The table lists 7 point defects in crystals that contain niobium with their defect formation energy, outward shift of the neighbours and density of states near the Fermi level, calculated with r2SCAN+SOC in the unnamed code.

| crystal | crystal structure | defect | defect formation energy (eV) | mean outward shift of neighbours (Å) | DOS within 0.4 eV of the Fermi level (states/eV per atom) |
|---|---|---|---|---|---|
| TaNb4Mo5 | P4/mmm | Ta-on-Mo antisite (site 3 of 3), cell of 40 atoms | 0.275 | 0.0 | 0.74 |
| Nb3Ru | P4/mmm | Ru vacancy, cell of 31 atoms | 3.606 | 0.0 | 0.67 |
| Nb10Si6C | P-31m | Si vacancy, cell of 33 atoms | 3.465 | 0.0 | 0.46 |
| Sr3NbAl2O9 | P-3m1 | Sr vacancy (site 2 of 2), cell of 44 atoms | 9.653 | 0.1 | 0.44 |
| NbWSi2C4 | P3m1 | Si vacancy (site 1 of 2), cell of 31 atoms | 6.018 | 0.2 | 0.39 |
| TaNbC2 | R-3m | Ta vacancy, cell of 27 atoms | 3.981 | 0.1 | 0.27 |
| Zr3NbC2N2 | R-3m | Zr vacancy (next to 3 C and 3 N), cell of 31 atoms | 4.633 | 0.1 | 0.27 |

As a rule, the defect formation energy rises with the outward shift of the neighbours in this table. The Si vacancy in NbWSi2C4 and the Sr vacancy in Sr3NbAl2O9 run against this. The Si vacancy in NbWSi2C4 has the larger outward shift of the neighbours (0.2 Å against 0.1 Å), but its defect formation energy, 6.018 eV, is lower than the 9.653 eV of the Sr vacancy in Sr3NbAl2O9. Of all entries, the defect formation energy is highest for the Sr vacancy in Sr3NbAl2O9, at 9.653 eV, and lowest for the Ta-on-Mo antisite in TaNb4Mo5, at 0.275 eV. The defects are neutral, and their energies are for atoms exchanged with the pure elements.